### Calculated minimum direct gaps of crystals that contain calcium

Below are the minimum direct gaps of 14 crystals that contain calcium. They were calculated with LDA. The program was CP2K. Before these calculations, the structures were relaxed with another method. That method was PBE. The mean atomic mass is fixed by the composition. It was not calculated.

```
crystal,mean atomic mass (u),minimum direct gap (eV)
CaLaInO4 (I4mm),51,3.367
CaZnF4 (I4_1/a),30,4.844
CaSnO3 (R-3),41,2.988
CaHgI2F2 (R-3m),89,2.323
Ca2ZnCdO4 (Pm),40,1.467
CaLaScO4 (I4mm),41,3.408
Ca2Zn2CdO5 (R3m),40,0.859
CaZnI2F2 (R-3m),66,2.876
CaLaGaO4 (I4mm),45,3.539
CaTi2PbO6 (P4/mmm),44,1.930
RbCaIBr2 (Pmma),82,3.182
Ca2VBiO6 (I4/m),44,0.696
NaCaAsO4 (Pnma),29,3.460
CaZn4CdO6 (Cm),43,0.737
```

The largest minimum direct gap belongs to CaZnF4. The smallest minimum direct gap belongs to Ca2VBiO6. In this table, the minimum direct gap and the mean atomic mass show no clear relation.